## Crystals of space group P3m1 that contain bismuth compared by band gap and lattice parameter a

The table lists the band gap and lattice parameter a of 11 crystals of space group P3m1 that contain bismuth, calculated with r2SCAN+rVV10 in VASP. The mean atomic mass is not a result of the calculations but follows from the formula.

```
crystal        band gap (eV)   a (Å)  mean atomic mass (u)
ScGe2BiTe5             0.701  4.2308                 115.2
GeBi2Sb2Te7            0.557  4.3169                 135.6
InCuPdBi               0.000  4.1787                 123.4
GeBiSb3Te7             0.435  4.2966                 128.3
CuPdSnBi               0.000  4.2072                 124.4
GeBi2Sb2Se7            0.405  4.0668                 107.2
InCu2Pd2SnBi2          0.000  4.1970                 123.9
GaGeBi3Se7             0.330  4.0177                 110.2
AlBBiAs                0.189  3.9203                  80.4
GeBi2Sb2S7             0.739  3.9285                  79.9
GaGe2BiSe5             0.000  3.8727                  91.0
```

Crystals with a higher mean atomic mass mostly have a larger lattice parameter a as well. InCu2Pd2SnBi2 breaks the pattern relative to ScGe2BiTe5. Its mean atomic mass is higher (123.9 u against 115.2 u), and still its lattice parameter a is smaller (4.1970 Å against 4.2308 Å). Averaged over the 3 crystals that contain tellurium, the lattice parameter a is 4.2814 Å. The remaining crystals average 4.0486 Å. GeBi2Sb2S7 3.9285 Å, GeBi2Sb2Se7 4.0668 Å, GeBi2Sb2Te7 4.3169 Å: each step moves one element down its group, and each step raises the lattice parameter a. The lattice parameter a ranges from 3.8727 Å for GaGe2BiSe5 to 4.3169 Å for GeBi2Sb2Te7.